# Table of defect formation energy and density of states near the Fermi level for point defects in crystals that contain tin

Listed are 8 point defects in crystals that contain tin with their defect formation energy and density of states near the Fermi level, as calculated by r2SCAN in GPAW.

```json
[
  {"crystal": "Si4GeSn3", "crystal structure": "P-43m", "defect": "Sn interstitial, cell of 33 atoms", "defect formation energy (eV)": 3.9, "DOS within 0.4 eV of the Fermi level (states/eV per atom)": 0.271},
  {"crystal": "SiGe6Sn", "crystal structure": "P3m1", "defect": "Ge interstitial, cell of 33 atoms", "defect formation energy (eV)": 3.2, "DOS within 0.4 eV of the Fermi level (states/eV per atom)": 0.125},
  {"crystal": "SiGeSn", "crystal structure": "P3m1", "defect": "Ge vacancy (next to 1 Ge and 3 Sn), cell of 23 atoms", "defect formation energy (eV)": 1.9, "DOS within 0.4 eV of the Fermi level (states/eV per atom)": 0.191},
  {"crystal": "Si5GeSnPb", "crystal structure": "Cm", "defect": "Sn vacancy, cell of 31 atoms", "defect formation energy (eV)": 1.8, "DOS within 0.4 eV of the Fermi level (states/eV per atom)": 0.230},
  {"crystal": "Si4GeSn2C5", "crystal structure": "Pm", "defect": "C-on-Sn antisite (4-fold site), cell of 24 atoms", "defect formation energy (eV)": 1.8, "DOS within 0.4 eV of the Fermi level (states/eV per atom)": 0.126},
  {"crystal": "CdSnAs2", "crystal structure": "R-3m", "defect": "Cd interstitial, cell of 29 atoms", "defect formation energy (eV)": 0.7, "DOS within 0.4 eV of the Fermi level (states/eV per atom)": 0.403},
  {"crystal": "Li2AgSn", "crystal structure": "Heusler", "defect": "Ag-on-Sn antisite, cell of 32 atoms", "defect formation energy (eV)": 0.3, "DOS within 0.4 eV of the Fermi level (states/eV per atom)": 0.286},
  {"crystal": "Si3GeSnC3", "crystal structure": "Cm", "defect": "Si-on-Ge antisite, cell of 32 atoms", "defect formation energy (eV)": -0.2, "DOS within 0.4 eV of the Fermi level (states/eV per atom)": 0.066}
]
```

The highest defect formation energy in the table is found for the Sn interstitial in Si4GeSn3 (3.9 eV), the lowest for the Si-on-Ge antisite in Si3GeSnC3 (-0.2 eV). For the crystals listed, the density of states near the Fermi level shows no clear dependence on the defect formation energy.

All defects are taken as neutral. Their energies refer to exchange of atoms with the pure elements.